The formation energy and volume per atom of 9 crystals that contain chromium in this table come from PBE+U calculations in VASP. Unlike the other columns, mean atomic mass needs no calculation beyond the formula.

```
crystal	mean atomic mass (u)	formation energy (eV/atom)	volume per atom (Å³)
Li4CrF7 (F-43m)	17.73	-3.168	12.2
Mg3Cr8CoO16 (Cm)	28.71	-2.508	10.8
Mn2Cr2O7 (Fdd2)	29.62	-1.905	12.6
Ba3Cr3B2O12 (P-62m)	39.08	-2.643	12.7
NaLaCrO4 (P4/nmm)	39.70	-2.682	13.1
Cr4Cd3O6F6 (I-43m)	39.75	-1.943	18.3
VCrCdO4 (Cmcm)	39.91	-1.888	13.5
Cs2Cr2In2O7 (P-31m)	54.73	-1.968	15.2
Cs3LiCrO4 (C2/c)	57.96	-1.706	20.7
```

The largest volume per atom belongs to Cs3LiCrO4 (20.7 Å³), the smallest to Mg3Cr8CoO16 (10.8 Å³). Where the mean atomic mass is higher, the volume per atom is usually larger too. Mg3Cr8CoO16 does not fit this trend. Its mean atomic mass is higher than that of Li4CrF7 (28.71 u against 17.73 u), yet its volume per atom is smaller (10.8 Å³ against 12.2 Å³).